**Calculated distance to the site's neighbours and change in volume per atom of point defects in crystals that contain sulfur**

For 12 point defects in crystals that contain sulfur, the table gives distance to the site's neighbours and change in volume per atom. The values come from PBE calculations run in GPAW 26.7.0.

```json
[
  {"crystal": "LiGaS2", "crystal structure": "R3m", "defect": "Hg-doped, cell of 28 atoms", "mean distance to neighbours (Å)": 2.5884, "change in volume (%)": 3.859},
  {"crystal": "Sr2SeS", "crystal structure": "P4/nmm", "defect": "25% Sb", "mean distance to neighbours (Å)": 3.2129, "change in volume (%)": 3.160},
  {"crystal": "LiInS2", "crystal structure": "I-42d", "defect": "6.25% Sb", "mean distance to neighbours (Å)": 2.8072, "change in volume (%)": 2.246},
  {"crystal": "Zn2SeS", "crystal structure": "P6_3mc", "defect": "Ga-doped, cell of 32 atoms", "mean distance to neighbours (Å)": 2.5295, "change in volume (%)": 1.492},
  {"crystal": "Sn2TeS3", "crystal structure": "Ima2", "defect": "8.33% Cl", "mean distance to neighbours (Å)": 2.8501, "change in volume (%)": 1.309},
  {"crystal": "Li2CdSnS4", "crystal structure": "Pmn2_1", "defect": "Se-doped, cell of 32 atoms", "mean distance to neighbours (Å)": 2.5776, "change in volume (%)": 0.866},
  {"crystal": "ZnCuS2", "crystal structure": "P3m1", "defect": "25% P, +2% biaxial strain in the (0001) plane", "mean distance to neighbours (Å)": 2.3632, "change in volume (%)": 0.766},
  {"crystal": "ZnCdSeS", "crystal structure": "Pmm2", "defect": "12.5% Al, +2% biaxial strain in the (010) plane", "mean distance to neighbours (Å)": 2.3981, "change in volume (%)": 0.628},
  {"crystal": "ZnCd3S4", "crystal structure": "P-43m", "defect": "Li-doped, cell of 32 atoms", "mean distance to neighbours (Å)": 2.4524, "change in volume (%)": 0.132},
  {"crystal": "Zn4SeS3", "crystal structure": "P3m1", "defect": "16.7% As", "mean distance to neighbours (Å)": 2.4112, "change in volume (%)": -0.093},
  {"crystal": "TaAgS3", "crystal structure": "Cmcm", "defect": "5.56% P", "mean distance to neighbours (Å)": 2.4926, "change in volume (%)": -0.382},
  {"crystal": "Zn4Te3S", "crystal structure": "P-43m", "defect": "25% Cu", "mean distance to neighbours (Å)": 2.5293, "change in volume (%)": -3.554}
]
```

Of all entries, Hg-doped LiGaS2 has the largest change in volume per atom (3.859 %) and Zn4Te3S with 25% Cu the smallest (−3.554 %). As a rule, the entries with a larger distance to the site's neighbours are also those with a larger change in volume per atom. Zn4Te3S with 25% Cu and ZnCuS2 with 25% P go against this: Zn4Te3S with 25% Cu has the larger distance to the site's neighbours of the two (2.5293 Å against 2.3632 Å), yet its change in volume per atom is smaller, −3.554 % against 0.766 %. The tendency also fails for TaAgS3 with 5.56% P and ZnCdSeS with 12.5% Al. Although TaAgS3 with 5.56% P has the larger distance to the site's neighbours of the two (2.4926 Å versus 2.3981 Å), its change in volume per atom is smaller: −0.382 % against 0.628 %. The mean change in volume per atom is −0.105 % among the 6 crystals that contain zinc and 1.843 % among the others.